PET-MAD-S 1.6 calculations in UPET 0.3.1 give the substitution energy and change in volume per atom shown below for 10 point defects in crystals that contain molybdenum.

| crystal | crystal structure | defect | substitution energy (eV) | change in volume (%) |
|---|---|---|---|---|
| W2MoN3 | R32 | Cl-doped, cell of 24 atoms | 4.12 | 5.527 |
| MoSi2C3 | P3m1 | N-doped, cell of 48 atoms | -1.62 | -0.427 |
| WMo7 | Im-3m | Ta-doped, cell of 32 atoms | -0.50 | 0.246 |
| WMoN2 | P6_3/mmc | Ta-doped, cell of 32 atoms | -1.27 | 0.507 |
| Mg2MoN2Cl | P-6m2 | Bi-doped, cell of 24 atoms | 3.75 | 6.784 |
| Al5Mo | R-3c | Sn-doped, cell of 36 atoms | 1.42 | 1.596 |
| Pt2MoSi3 | Pmc2_1 | Al-doped, cell of 24 atoms | -0.47 | 0.330 |
| TaW2MoN4 | P-3m1 | Bi-doped, cell of 32 atoms | 6.42 | 3.475 |
| Mo3Ge | Pm-3n | Nb-doped, cell of 32 atoms | -0.42 | 0.422 |
| Mo6SnS8 | R-3 | Br-doped, cell of 30 atoms | 0.22 | 1.399 |

Broadly, a crystal with a higher substitution energy also has a larger change in volume per atom. An exception: Al-doped Pt2MoSi3 has the higher substitution energy (-0.47 eV against -1.27 eV for Ta-doped WMoN2) but a smaller change in volume per atom (0.330 % against 0.507 %). Bi-doped TaW2MoN4 shows the highest substitution energy here (6.42 eV), while N-doped MoSi2C3 shows the lowest (-1.62 eV).

The energies given are for neutral defects and for exchange of atoms with the pure elements.